Computed minimum direct gap, electron affinity and ionisation energy of films that contain oxygen

For 11 films that contain oxygen, the table gives the minimum direct gap, electron affinity and ionisation energy calculated with revPBE in GPAW. Before these calculations, all structures were relaxed with PBE.

| crystal | crystal structure | film | minimum direct gap (eV) | electron affinity (eV) | ionisation energy (eV) |
|---|---|---|---|---|---|
| Rh2O3(0001) | R-3c | 9.4 Å | 0.46 | 4.363 | 4.8 |
| GeSnO4(001) | P2_1/c | 7.7 Å | 1.13 | 5.761 | 6.9 |
| Bi2SeO2(101) | I4/mmm | 11.2 Å | 1.55 | 3.108 | 4.5 |
| Zr2SnO6(010) | – | 8 Å, Sn at the surface | 1.82 | 3.990 | 5.7 |
| HfTiO4(001) | P2/c | 10.2 Å | 2.09 | 3.823 | 5.9 |
| MgZnO2(11-20) | P3m1 | 6.6 Å | 2.29 | 3.352 | 5.6 |
| ZrTiO4(010) | P2_12_12 | 10.3 Å | 2.85 | 3.749 | 6.6 |
| TiO2(100) | Pbcn | 4.6 Å | 3.14 | 4.660 | 7.8 |
| MgSiO3(001) | C2/c | 5.0 Å | 3.19 | 2.388 | 5.6 |
| ZrO2(100) | P4_2/nmc | 7.2 Å | 3.60 | 2.309 | 5.9 |
| YAlO3(11-20) | – | 11 Å, O at the surface | 4.11 | 2.230 | 6.3 |

In most cases, the crystals whose electron affinity is larger have a smaller minimum direct gap. Against the tendency, TiO2(100) has a larger electron affinity than Bi2SeO2(101) (4.660 eV against 3.108 eV) and still a minimum direct gap that is larger, 3.14 eV against 1.55 eV. The largest minimum direct gap in the table belongs to YAlO3(11-20) (4.11 eV), the smallest to Rh2O3(0001) (0.46 eV).